Debye temperature and longitudinal speed of sound calculated for crystals that contain hydrogen

The table below gives the Debye temperature and longitudinal speed of sound of 7 crystals that contain hydrogen. All values were obtained from PBEsol calculations carried out in VASP.

| crystal | elastic Debye temperature (K) | longitudinal speed of sound (km/s) |
|---|---|---|
| Li2HSeCl (Imma) | 158.05 | 2.95 |
| RbK3H4 (Pm-3m) | 274.42 | 3.89 |
| SrGaGeH (P3m1) | 355.33 | 4.59 |
| Mg4H3F5 (Imm2) | 617.54 | 7.28 |
| LuTi3H8 (Pm-3m) | 442.67 | 5.64 |
| K4H3I (Pm-3m) | 216.99 | 3.58 |
| HfTiH4 (P4/mmm) | 352.28 | 4.92 |

A higher longitudinal speed of sound is, on the whole, accompanied by a higher Debye temperature. The comparison of HfTiH4 with SrGaGeH runs counter to this trend. Although HfTiH4 has the higher longitudinal speed of sound of the two (4.92 km/s against 4.59 km/s), its Debye temperature is lower (352.28 K against 355.33 K). Mg4H3F5 shows the highest Debye temperature (617.54 K) and Li2HSeCl the lowest (158.05 K).